Calculations with PET-OMat-S in UPET gave the mean nearest-neighbour distance and density of 16 crystals that contain strontium shown in the table. The mean atomic mass is not a calculated result. It follows from the chemical formula.

```
crystal             structure  mean nearest-neighbour distance (Å)  density (g/cm³)  mean atomic mass (u)
Sr2CrO4                I4/mmm                                2.106             5.14                 41.60
SrHfO3               P6_3/mmc                                2.180             7.07                 62.82
SrLaPd4As4               C2/m                                2.701             7.83                 95.19
SrHfO3       cubic perovskite                                2.241             7.36                 62.82
Sr3Li4PbN4              I-42m                                2.180             4.27                 46.15
Sr4Se3S                  R-3m                                3.113             4.23                 77.43
Sr3Mo2O7               I4/mmm                                2.169             5.47                 47.23
SrVO3        cubic perovskite                                2.117             5.18                 37.31
BaSrTi2O6                 R3m                                2.055             5.34                 41.67
SrGaCu2                  R-3m                                2.636             5.57                 71.11
KSrAl2Au2                  Cm                                2.815             6.32                 95.77
Ba3Sr3Zn2N6               P-6                                2.275             4.94                 63.55
SrPd2Ge2               I4/mmm                                2.720             7.21                 89.14
Sr2MnCoO6              P4/mmm                                2.089             5.50                 38.51
SrCaCu2O4              P4/mmm                                2.110             5.18                 39.85
BaSrZrHfO6               Pmmm                                2.260             6.68                 59.07
```

The largest value of mean nearest-neighbour distance belongs to Sr4Se3S (3.113 Å), the smallest to BaSrTi2O6 (2.055 Å). A larger mean nearest-neighbour distance mostly goes with a higher mean atomic mass.

The tendency does not hold for SrVO3 compared with BaSrTi2O6. Although SrVO3 has the larger mean nearest-neighbour distance (2.117 Å, against 2.055 Å for BaSrTi2O6), its mean atomic mass of 37.31 u is lower than the 41.67 u of BaSrTi2O6. Likewise, Sr4Se3S (mean nearest-neighbour distance 3.113 Å, mean atomic mass 77.43 u) and SrLaPd4As4 (mean nearest-neighbour distance 2.701 Å, mean atomic mass 95.19 u) do not follow the tendency: Sr4Se3S has the larger mean nearest-neighbour distance, but its mean atomic mass is lower. The data say nothing about whether the crystals can be prepared. Some of them are purely hypothetical.